## Table of density, effective electron mass, volume per atom and formation energy for crystals that contain tellurium

We calculated the density, effective electron mass, volume per atom and formation energy of 9 crystals that contain tellurium. The method was PBE, and the program was GPAW 26.7.0.

| crystal | structure | density (g/cm³) | electron mass (mₑ) | volume per atom (Å³) | formation energy (eV/atom) |
|---|---|---|---|---|---|
| Na2TeO4 | Fddd | 3.493 | 0.52 | 16.1 | −1.3753 |
| Mg4TeSe3 | P-43m | 3.348 | 0.21 | 28.6 | −1.1468 |
| KInTe2 | I4/mcm | 4.731 | 0.30 | 35.9 | −0.7078 |
| Rb2Pd3Te4 | Fddd | 5.588 | 0.57 | 33.0 | −0.6505 |
| Na2BiSbTeS3 | Cm | 4.778 | 0.22 | 26.1 | −0.6284 |
| Zn3TeSe2 | Imm2 | 5.255 | 0.08 | 25.4 | −0.6170 |
| Al3Ga5Te2Se2S4 | P1 | 3.693 | 0.61 | 27.3 | −0.5510 |
| ZnCd4Te5 | Imm2 | 5.556 | 0.06 | 34.5 | −0.4589 |
| LiMn2InTe4 | I-42m | 4.797 | 0.80 | 32.1 | −0.3792 |

For these crystals, the formation energy and the effective electron mass do not seem to be related. The effective electron mass is largest for LiMn2InTe4 (0.80 mₑ) and smallest for ZnCd4Te5 (0.06 mₑ).

A calculated result does not mean the crystal can be made. Some of the crystals here are known only on paper.